Crystals of space group Fm-3m: band gaps from calculation

The table lists the calculated band gaps of 12 crystals of space group Fm-3m, obtained at the LDA level with PySCF. The structures used here had first been relaxed with PBEsol. The mean atomic mass in the table was not a result of the calculations. It followed directly from the chemical formula.

```
crystal	band gap (eV)	mean atomic mass (u)
Ba2CdWO6	3.3	66.69
Cs2TeCl6	2.5	67.35
Ba2ZnMoO6	2.2	53.20
Cs2TeBr6	1.9	96.98
Ba2AlSbO6	1.2	51.94
Cs2TeI6	1.0	128.31
K3Bi	0.2	81.57
La6In2CN	0.0	108.91
LaGdB12	0.0	30.42
LaGdC12	0.0	31.45
LaYSn6	0.0	117.51
TaNb3	0.0	114.92
```

In this table, the mean atomic mass and the band gap showed no clear relation to each other. Along the series Cs2TeCl6 2.5 eV, Cs2TeBr6 1.9 eV, Cs2TeI6 1.0 eV, in which one element moved down a group of the periodic table, the band gap fell at every step. The mean band gap was 2.2 eV for the 3 crystals that contain barium and 0.6 eV for the remainder.